Listed here are 6 point defects in crystals that contain oxygen with their maximum gap near the Fermi level, maximum atomic spin moment and change in volume per atom. All values were calculated with PW91 in SIESTA.

```
crystal    crystal structure                                          defect  max. gap near the Fermi level (eV)  max. spin moment of an atom (μB)  change in volume (%)
NaRhO2                  R-3m  25% Mg, −3% biaxial strain in the (0001) plane                                0.33                               0.8                  -2.4
ScNbPb2O6               Amm2                                         8.33% N                                1.83                               0.7                   0.8
ZrHf2TiO8               Pmm2                       F-doped, cell of 24 atoms                                3.38                               0.7                   1.2
ZrTiPb2O6               Amm2                                         16.7% N                                1.66                               0.7                   2.3
PdSeO4                  C2/c                                        16.7% Ag                                0.82                               0.3                  -0.2
Zn2SiO4                I-42d                      In-doped, cell of 28 atoms                                2.13                               0.2                   5.3
```

The change in volume per atom ranges from -2.4 % for NaRhO2 with 25% Mg to 5.3 % for In-doped Zn2SiO4. Crystals with a larger maximum gap near the Fermi level mostly have a larger change in volume per atom as well. Compared with ZrTiPb2O6 with 16.7% N, ScNbPb2O6 with 8.33% N has the larger maximum gap near the Fermi level (1.83 eV against 1.66 eV), but its change in volume per atom, 0.8 %, is smaller than the 2.3 % of ZrTiPb2O6 with 16.7% N.